### Results for films with (001) faces that contain oxygen: ionisation energy, minimum direct gap, mean nearest-neighbour distance and electron affinity

The ionisation energy, minimum direct gap, mean nearest-neighbour distance and electron affinity of 12 films with (001) faces that contain oxygen were computed in VASP at the PBE level and are listed here.

\begin{tabular}{lrrrrrr}
\hline
crystal & crystal structure & film & ionisation energy (eV) & minimum direct gap (eV) & mean nearest-neighbour distance (Å) & electron affinity (eV) \\
\hline
BaAgO2(001) & Cmcm & 8.7 Å & 4.2 & 0.91 & 2.204 & 3.32 \\
Ti3S2O4(001) & – & 7 Å, S at the surface & 6.9 & 1.08 & 2.031 & 5.80 \\
ZnSnO3(001) & C2/m & 15.3 Å & 7.7 & 1.63 & 1.992 & 6.09 \\
Si5Te2O8(001) & – & 9 Å, Te at the surface & 5.6 & 1.64 & 1.718 & 4.08 \\
Ba2TiO4(001) & I4/mmm & 13.5 Å & 3.2 & 1.95 & 2.221 & 1.37 \\
Hf5Se2O8(001) & – & 13 Å, Se at the surface & 6.2 & 2.18 & 2.131 & 4.03 \\
SiO2(001) & rutile & 8.1 Å & 6.8 & 2.41 & 1.705 & 4.41 \\
MgGeO3(001) & C2/m & 17.8 Å & 7.2 & 2.55 & 1.873 & 4.70 \\
HfTiO4(001) & P2\_1/c & 10.4 Å & 6.6 & 2.63 & 1.906 & 3.93 \\
ScAlO3(001) & Pnma & 7.5 Å & 6.5 & 3.62 & 1.926 & 2.84 \\
TiGe2O6(001) & C2 & 17.6 Å & 8.1 & 3.90 & 1.766 & 4.22 \\
LaNbO4(001) & I4\_1/a & 8.8 Å & 6.9 & 3.98 & 1.962 & 3.01 \\
\hline
\end{tabular}

In most pairs, the crystal with the larger electron affinity also has the higher ionisation energy. Compare Si5Te2O8(001) with LaNbO4(001): the electron affinity is 4.08 eV against 3.01 eV, while the ionisation energy is 5.6 eV against 6.9 eV, so Si5Te2O8(001) has the lower ionisation energy despite the larger electron affinity. At 6.09 eV, the electron affinity of ZnSnO3(001) is the largest in the set, and at 1.37 eV, that of Ba2TiO4(001) is the smallest.